This table contains the minimum direct gap, electron affinity and ionisation energy of 8 films with (110) faces. All values were obtained from calculations with HSE06 in Quantum ESPRESSO. Structural relaxation had been carried out beforehand with r2SCAN, and the resulting structures were used without further change.

| crystal | crystal structure | film | minimum direct gap (eV) | electron affinity (eV) | ionisation energy (eV) |
|---|---|---|---|---|---|
| NbN(110) | I4_1md | 6.1 Å | 0.7 | 2.386 | 3.0 |
| Si(110) | Ia-3 | 7.0 Å, H-capped | 1.8 | 3.296 | 5.1 |
| BP(110) | zinc blende | 9.6 Å | 2.3 | 4.837 | 6.1 |
| SrH2(110) | fluorite | 8.3 Å | 2.6 | 1.379 | 4.0 |
| Ba2S3(110) | I4_1md | 6.2 Å | 2.7 | 1.852 | 4.6 |
| NaHS(110) | P2_1/m | 8.7 Å | 4.3 | 1.488 | 5.7 |
| LaVO4(110) | I4_1/amd | 7.9 Å | 4.4 | 3.757 | 8.1 |
| LiCl(110) | rock salt | 7.2 Å | 6.3 | 1.416 | 7.7 |

On the whole, the ionisation energy is higher where the minimum direct gap is larger. The tendency does not hold for SrH2(110) and Si(110). The minimum direct gap is 2.6 eV for SrH2(110) and 1.8 eV for Si(110), but the ionisation energy of SrH2(110), 4.0 eV, is lower than the 5.1 eV of Si(110).